Computed mean nearest-neighbour distance, band gap and maximum zone-centre phonon frequency without LO shift for a set of crystals that contain indium

Listed below are 6 crystals that contain indium together with their mean nearest-neighbour distance, band gap and maximum zone-centre phonon frequency without LO shift, as calculated with MS2 in VASP 6.6.1.

| crystal | structure | mean nearest-neighbour distance (Å) | band gap (eV) | max. phonon at Γ, no LO shift (cm⁻¹) |
|---|---|---|---|---|
| ScInN2 | P4/mmm | 2.29 | 0.6 | 524.81 |
| InN | zinc blende | 2.17 | 0.0 | 458.32 |
| InP | zinc blende | 2.56 | 1.0 | 308.43 |
| TiIn | P4/mmm | 2.96 | 0.0 | 256.96 |
| InAs | zinc blende | 2.64 | 0.0 | 208.26 |
| InAs | rock salt | 2.82 | 0.0 | 113.50 |

In this set, no crystal exceeds TiIn in mean nearest-neighbour distance (2.96 Å), and none falls below InN (2.17 Å). The mean nearest-neighbour distance and the maximum zone-centre phonon frequency without LO shift broadly run against each other: where the mean nearest-neighbour distance is larger, the maximum zone-centre phonon frequency without LO shift is usually lower. Compare ScInN2 with InN. Although ScInN2 has the larger mean nearest-neighbour distance (2.29 Å versus 2.17 Å), its maximum zone-centre phonon frequency without LO shift of 524.81 cm⁻¹ is higher than that of InN, which is 458.32 cm⁻¹. Along InN 2.17 Å, InP 2.56 Å, InAs (zinc blende) 2.64 Å, in which one element descends its group of the periodic table, the mean nearest-neighbour distance goes up with every step.